The table below lists the maximum shift of a host atom, outward shift of the neighbours and defect formation energy of 9 zinc vacancies, all calculated with SevenNet-l3i5 in SevenNet 0.13.0.

| crystal | crystal structure | defect | max. shift of a host atom (Å) | mean outward shift of neighbours (Å) | defect formation energy (eV) |
|---|---|---|---|---|---|
| MgZn7O8 | P3m1 | Zn vacancy (site 6 of 7), cell of 47 atoms | 0.64 | 0.39 | 4.929 |
| ZnRu2Ge | P4/mmm | Zn vacancy, cell of 31 atoms | 0.10 | −0.04 | 2.319 |
| MgZn4O5 | R3m | Zn vacancy (site 2 of 4), cell of 29 atoms | 0.29 | 0.27 | 5.204 |
| Mg2ZnCu3 | R-3m | Zn vacancy, cell of 23 atoms | 0.05 | −0.05 | 1.292 |
| Mg5ZnO6 | Amm2 | Zn vacancy, cell of 47 atoms | 0.20 | 0.16 | 4.897 |
| MgZn2O3 | P3m1 | Zn vacancy (site 2 of 4), cell of 35 atoms | 0.38 | 0.38 | 5.271 |
| MgZnO2 | P3m1 | Zn vacancy (site 1 of 2), cell of 31 atoms | 0.43 | 0.24 | 5.421 |
| CaZnF4 | I4_1/a | Zn vacancy, cell of 23 atoms | 0.81 | 0.47 | 8.363 |
| Mg2ZnCdO4 | P4mm | Zn vacancy, cell of 31 atoms | 0.16 | 0.15 | 3.153 |

There is a general tendency for the maximum shift of a host atom to increase along with the defect formation energy, with some departures from it. One departure concerns the Zn vacancy in MgZn2O3 and the Zn vacancy in MgZn7O8. The defect formation energy is 5.271 eV for the Zn vacancy in MgZn2O3 and 4.929 eV for the Zn vacancy in MgZn7O8, while the maximum shift of a host atom is 0.38 Å and 0.64 Å respectively, so the maximum shift of a host atom of the Zn vacancy in MgZn2O3 is smaller despite the higher defect formation energy. Of all entries, the Zn vacancy in CaZnF4 shows the highest defect formation energy (8.363 eV). At the other end stands the Zn vacancy in Mg2ZnCu3, with 1.292 eV. The Zn vacancy in MgZn7O8 and the Zn vacancy in Mg5ZnO6 have nearly the same defect formation energy (4.929 eV and 4.897 eV) but clearly different maximum shifts of a host atom (0.64 Å and 0.20 Å).